# Table of extinction coefficient at 589 nm, reflectance at 589 nm and lattice parameter a for crystals of space group I-42d

Calculations with r2SCAN in VASP yield the extinction coefficient at 589 nm, reflectance at 589 nm and lattice parameter a for 14 crystals of space group I-42d. These values make up the table.

| crystal | extinction coefficient at 589 nm | reflectance at 589 nm (%) | a (Å) |
|---|---|---|---|
| CuBS2 | 0.000 | 25.71 | 4.99 |
| CuBSe2 | 0.002 | 29.87 | 5.29 |
| AlCuS2 | 0.000 | 20.70 | 5.29 |
| ScCuS2 | 0.421 | 34.32 | 5.43 |
| GaCuSe2 | 1.062 | 34.83 | 5.61 |
| ZnSnP2 | 0.357 | 36.45 | 5.65 |
| AgGaS2 | 0.140 | 22.00 | 5.75 |
| CdGeP2 | 0.451 | 40.16 | 5.76 |
| MgPbP2 | 1.628 | 36.74 | 5.96 |
| AlAgSe2 | 0.105 | 21.80 | 6.00 |
| InAgSe2 | 0.543 | 26.99 | 6.15 |
| GePbP2 | 2.889 | 53.68 | 6.77 |
| SiSnAs2 | 3.089 | 53.63 | 6.80 |
| Zn2SiO4 | 0.000 | 8.05 | 7.03 |

Crystals with a higher extinction coefficient at 589 nm tend to have a higher reflectance at 589 nm as well. One exception is InAgSe2. Its extinction coefficient at 589 nm of 0.543 exceeds the 0.357 of ZnSnP2, but its reflectance at 589 nm (26.99 %) is lower than that of ZnSnP2 (36.45 %).